**Mean nearest-neighbour distance and density of crystals that contain niobium**

We ran BEEF-vdW calculations in VASP for 15 crystals that contain niobium. The table gives the resulting mean nearest-neighbour distance and density for each of them.

```
crystal	mean nearest-neighbour distance (Å)	density (g/cm³)
Ta4Nb (I4/m)	2.86	14.8
ZrTa8Nb (P-1)	2.86	14.4
Ta3NbSi2 (Fmm2)	2.61	11.8
TaNbN2 (Amm2)	2.21	11.6
TiNbAlW (P4mm)	2.77	8.8
Nb3Co2Cu (P4/mmm)	2.68	8.7
NbN (NiAs type)	2.22	8.2
TiNbSi2Ge2 (F222)	2.59	6.2
TaNb2Al7Ni2 (Cm)	2.67	6.1
TaNbGa2O8 (Cm)	1.90	5.8
K2TaNbO6 (Cm)	2.08	5.5
BaNaNb2O6 (P4/mmm)	2.20	5.5
TiNbSi4 (F222)	2.55	4.9
NbGaO4 (C2/m)	1.90	4.9
Mg2NbAlO6 (Fm-3m)	2.03	4.0
```

On the whole, a larger mean nearest-neighbour distance tends to come with a higher density. This does not hold for TaNb2Al7Ni2 and TaNbN2. The mean nearest-neighbour distance of TaNb2Al7Ni2 is larger (2.67 Å against 2.21 Å), but its density of 6.1 g/cm³ is lower than the 11.6 g/cm³ of TaNbN2. The mean nearest-neighbour distance is almost equal for Ta3NbSi2 (2.61 Å) and TiNbSi2Ge2 (2.59 Å). Their density differs clearly, with 11.8 g/cm³ against 6.2 g/cm³.

Whether all of these crystals can be made is not something these calculations answer. A few of them are known only on paper.